### Ionisation energy, mean nearest-neighbour distance and surface energy across a set of films that contain oxygen

For 9 films that contain oxygen, we collect here the ionisation energy, mean nearest-neighbour distance and surface energy as calculated with PBE using Quantum ESPRESSO 7.5.

| crystal | crystal structure | film | ionisation energy (eV) | mean nearest-neighbour distance (Å) | surface energy (J/m²) |
|---|---|---|---|---|---|
| K4I2O(100) | I4/mmm | 13.4 Å | 2.9 | 2.9011 | 0.172 |
| Bi4PClO4(010) | C2/m | 7.8 Å | 4.5 | 2.2851 | 0.465 |
| La4Y2O9(001) | C2/m | 8.8 Å | 4.9 | 2.2995 | 0.535 |
| Cu3AgO2(0001) | R-3m | 9.2 Å | 5.4 | 1.9255 | 0.181 |
| Si2P2O(010) | Cmc2_1 | 6.4 Å | 5.4 | 1.9012 | 0.317 |
| Ba2ZnMoO6(110) | Fm-3m | 8.7 Å | 5.4 | 2.1114 | 0.710 |
| HfSiO4(110) | F-43m | 8.7 Å | 5.9 | 1.6774 | 1.539 |
| ZrHfO4(100) | Pmmn | 7.2 Å | 5.9 | 2.0230 | 0.918 |
| GeO2(001) | P4_12_12 | 7.3 Å | 8.1 | 1.7270 | 1.359 |

- In this set the mean nearest-neighbour distance and the ionisation energy pull in opposite directions: where the mean nearest-neighbour distance is larger, the ionisation energy is mostly lower.
- Not every crystal follows this pattern. Compare ZrHfO4(100) and Si2P2O(010), whose mean nearest-neighbour distance values are 2.0230 Å and 1.9012 Å, respectively. Although the mean nearest-neighbour distance of ZrHfO4(100) is larger, its ionisation energy (5.9 eV) is higher than that of Si2P2O(010) (5.4 eV).
- The ionisation energy spans from 2.9 eV for K4I2O(100) up to 8.1 eV for GeO2(001).